**Results for point defects in crystals that contain copper: maximum shift of a host atom and outward shift of the neighbours**

Here we collect maximum shift of a host atom and outward shift of the neighbours of 14 point defects in crystals that contain copper, each value calculated with MACE-MPA-0 using MACE.

\begin{tabular}{lrrrr}
\hline
crystal & crystal structure & defect & max. shift of a host atom (Å) & mean outward shift of neighbours (Å) \\
\hline
Al4GaCuO8 & F-43m & O vacancy (next to 3 Al and 1 Ga), cell of 27 atoms & 0.496 & -0.1 \\
Ba2Cu3O5 & Cmmm & Cu vacancy (site 2 of 2), cell of 49 atoms & 0.264 & 0.2 \\
Li4CuAgBi2 & R3m & Cu vacancy, cell of 31 atoms & 0.254 & -0.1 \\
Ba2CuHgO4 & P4/mmm & Cu-on-Hg antisite, cell of 32 atoms & 0.223 & -0.2 \\
LuAl8Cu4 & I4/mmm & Lu-on-Cu antisite, cell of 26 atoms & 0.210 & 0.1 \\
GaInCu2S4 & I-4 & In-on-Cu antisite (site 1 of 2), cell of 32 atoms & 0.205 & 0.2 \\
Al3CuPt & P3m1 & Al-on-Pt antisite, cell of 30 atoms & 0.146 & 0.0 \\
ScCu & CsCl type & Sc-on-Cu antisite, cell of 32 atoms & 0.117 & 0.1 \\
Ni4CuAuSn2 & R-3m & Cu-on-Au antisite, cell of 32 atoms & 0.105 & -0.1 \\
YZnCuP2 & P3m1 & Cu vacancy, cell of 29 atoms & 0.092 & 0.0 \\
Al4CuRu & I422 & Ru-on-Cu antisite, cell of 24 atoms & 0.091 & 0.0 \\
ZrCuSiAs & P4/nmm & Zr vacancy, cell of 31 atoms & 0.091 & -0.1 \\
In3Cu8Sn & R3m & Cu vacancy (site 1 of 4), cell of 35 atoms & 0.037 & 0.0 \\
Al2Cu & antifluorite & Al vacancy, cell of 23 atoms & 0.022 & 0.0 \\
\hline
\end{tabular}

For the maximum shift of a host atom, the O vacancy in Al4GaCuO8 leads the table with 0.496 Å, and the Al vacancy in Al2Cu comes last with 0.022 Å. The outward shift of the neighbours and the maximum shift of a host atom vary here without any clear connection. Among these crystals, 3 contain oxygen. Their maximum shift of a host atom averages 0.328 Å, while the rest average 0.125 Å.